### Computed layer spacing and minimum direct gap of sheets that contain zirconium

Calculated layer spacing and minimum direct gap are given here for 14 sheets that contain zirconium. The method is r2SCAN+D3(BJ), and the program is the unnamed code.

\begin{tabular}{lrrr}
\hline
crystal & form & layer spacing (Å) & minimum direct gap (eV) \\
\hline
Zr2HfSe6 & 2 layers & 6.21 & 1.47 \\
ZrHf2TiS8 & 2 layers & 5.85 & 0.92 \\
ZrSnS4 & 3 layers & 5.92 & 1.23 \\
Zr2TiSnN4Cl4 & 2 layers & 8.05 & 1.75 \\
Zr2Hf3SeS9 & 2 layers & 5.93 & 1.32 \\
ZrTiP2Cl2 & 2 layers & 6.01 & 1.40 \\
ZrSeS & 2 layers & 6.08 & 0.92 \\
ZrHf2Se4S2 & 2 layers & 6.14 & 1.65 \\
ZrHf2Te2S4 & 2 layers & 6.48 & 1.21 \\
Zr3Hf2S10 & 2 layers & 5.87 & 1.52 \\
Zr3TiSe8 & 2 layers & 7.98 & 0.76 \\
ZrHfS4 & 2 layers & 5.88 & 1.48 \\
ZrS3 & 2 layers & 8.93 & 1.52 \\
ZrHfSn2S8 & 2 layers & 5.95 & 1.85 \\
\hline
\end{tabular}

The layer spacing does not follow the minimum direct gap in any clear way here.